Computed defect formation energy and maximum gap near the Fermi level of point defects in crystals that contain platinum

Below are defect formation energy and maximum gap near the Fermi level of 6 point defects in crystals that contain platinum. They come from PBEsol calculations run in GPAW 26.7.0.

```
crystal    crystal structure                                                                 defect  defect formation energy (eV)  max. gap near the Fermi level (eV)
ZrPtSi          half-Heusler                                      Li interstitial, cell of 25 atoms                          0.58                                 1.3
K4PtGeF12              P-3m1                                       F interstitial, cell of 37 atoms                          1.00                                 2.4
PtS2                       –                              S-on-Pt antisite, sheet, cell of 36 atoms                          1.28                                 0.8
PtS                 P4_2/mmc  Pt vacancy, +1.5% biaxial strain in the (001) plane, cell of 31 atoms                          2.28                                 0.5
PtSnSeS3                Ima2                                     S-on-Pt antisite, cell of 24 atoms                          2.46                                 0.4
TiPtSn          half-Heusler                                    Pt-on-Ti antisite, cell of 24 atoms                          3.35                                 0.3
```

- The highest defect formation energy belongs to the Pt-on-Ti antisite in TiPtSn. The lowest belongs to the Li interstitial in ZrPtSi.
- Where the defect formation energy is higher, the maximum gap near the Fermi level is usually smaller.
- The F interstitial in K4PtGeF12 and the Li interstitial in ZrPtSi go against the tendency. The defect formation energy is higher for the F interstitial in K4PtGeF12, at 1.00 eV against 0.58 eV. Its maximum gap near the Fermi level is still larger, at 2.4 eV against 1.3 eV.

The defects are neutral. Their energies are for atoms exchanged with the pure elements.